**Formation energy and band gap in a set of crystals that contain hydrogen**

The formation energy and band gap shown here for 11 crystals that contain hydrogen were obtained by calculation, with PBEsol as the method and VASP as the program.

```
crystal             formation energy (eV/atom)  band gap (eV)
MgGaHC (P4/mmm)                           0.39            0.0
Ca2MgNi3H9 (P-3m1)                       -0.45            0.0
Sr3Ga3Si2GeH3 (R3)                       -0.49            0.3
Y2H2C (P-3m1)                            -0.60            0.0
Ba2HN (R-3m)                             -0.61            0.9
Ba4Sr2H3N3 (C2/m)                        -0.65            1.7
Sr5As3H (P6_3/mcm)                       -1.08            0.6
Rb4HCl3 (Imma)                           -1.52            3.3
CuSiH2O4 (Pm)                            -1.58            0.4
LiP2HO6 (R32)                            -1.63            3.3
CaGeH2O4 (I-42d)                         -1.95            4.3
```

There is an inverse tendency here: a higher formation energy usually comes with a smaller band gap. The tendency does not always hold. For Ba4Sr2H3N3 the formation energy is -0.65 eV/atom, for CuSiH2O4 it is -1.58 eV/atom. The band gap of Ba4Sr2H3N3 is 1.7 eV, which is larger than the 0.4 eV of CuSiH2O4. The 3 crystals that contain oxygen have a mean formation energy of -1.72 eV/atom, the others one of -0.63 eV/atom.